This table contains 13 point defects in crystals that contain carbon. Their maximum atomic spin moment and gap between filled and empty levels were not taken from experiment but calculated with r2SCAN in VASP 6.6.1.

```
crystal    crystal structure                                      defect  max. spin moment of an atom (μB)  gap between filled and empty levels (eV)
SiC                      R3m                                     3.12% O                              0.00                                      0.45
Si4GeSnC4                I-4                  Ga-doped, cell of 40 atoms                              0.16                                      0.00
TiC              zinc blende                Ti vacancy, cell of 53 atoms                              0.20                                      0.00
CaZnC2O6                 R-3                   B-doped, cell of 40 atoms                              0.22                                      0.17
CO2                 P4_12_12                                    12.5% Sb                              0.26                                      0.81
CaMgC2O6                 R-3                   B-doped, cell of 40 atoms                              0.27                                      0.39
K2CO3                   C2/c                                       25% B                              0.29                                      0.20
MgCN2               P6_3/mmc                  Sb-doped, cell of 72 atoms                              0.33                                      0.93
SnC                   P6_3mc  Sn vacancy (site 1 of 2), cell of 31 atoms                              0.41                                      0.00
CsCSN                   Pnma                   B-doped, cell of 32 atoms                              0.46                                      0.84
B4C                     R-3m                   N-doped, cell of 60 atoms                              0.56                                      0.00
ZnCdC2O6                 R-3                 C vacancy, cell of 39 atoms                              1.04                                      0.00
NiCO3                   R-3c            C interstitial, cell of 41 atoms                              1.70                                      0.30
```

Of all entries, the C interstitial in NiCO3 has the largest maximum atomic spin moment, at 1.70 μB, and SiC with 3.12% O the smallest, at 0.00 μB. From these values, no systematic dependence of the maximum atomic spin moment on the gap between filled and empty levels can be identified.